### Calculated work function and surface energy for films with (001) faces that contain silicon

We calculated work function and surface energy for 15 films with (001) faces that contain silicon with r2SCAN in the unnamed code, and the results are collected in the table below.

| crystal | crystal structure | film | work function (eV) | surface energy (J/m²) |
|---|---|---|---|---|
| BaSi2(001) | P4_332 | 8.3 Å | 3.174 | 0.774 |
| HfTa2Si6(001) | C222 | 6.6 Å | 4.109 | 2.487 |
| CoNiSiGe(001) | P2_1/m | 11.7 Å | 4.321 | 1.792 |
| PtSi(001) | Pnma | 14.8 Å | 4.865 | 1.599 |
| W2MoSi6(001) | C222 | 13.2 Å | 4.202 | 2.107 |
| ZrSi(001) | Pnma | 10.6 Å | 3.894 | 2.394 |
| CoIrSiGe(001) | P2_1 | 4.7 Å | 4.755 | 1.371 |
| NiPtSiGe(001) | P2_1 | 14.1 Å | 4.865 | 1.177 |
| Co2PtSi6(001) | Immm | 17.3 Å | 4.977 | 1.950 |
| TiSi2(001) | Fddd | 12.8 Å | 3.581 | 2.025 |
| Si2C(001) | Fd-3m | 4.0 Å | 4.212 | 0.652 |
| NiSi(001) | P2_13 | 11.3 Å | 4.787 | 0.875 |
| WMo2Si6(001) | C222 | 19.7 Å | 4.057 | 2.046 |
| LaRhSi(001) | P2_13 | 9.5 Å | 3.177 | 1.429 |
| Ti2MoSi6(001) | C222 | 6.5 Å | 3.632 | 2.053 |

The largest work function in the table belongs to Co2PtSi6(001), at 4.977 eV, and the smallest to BaSi2(001), at 3.174 eV. We could not find any clear link between work function and surface energy in these results. Although W2MoSi6(001) and Si2C(001) nearly match in work function, at 4.202 eV and 4.212 eV, they are well apart in surface energy, at 2.107 J/m² and 0.652 J/m².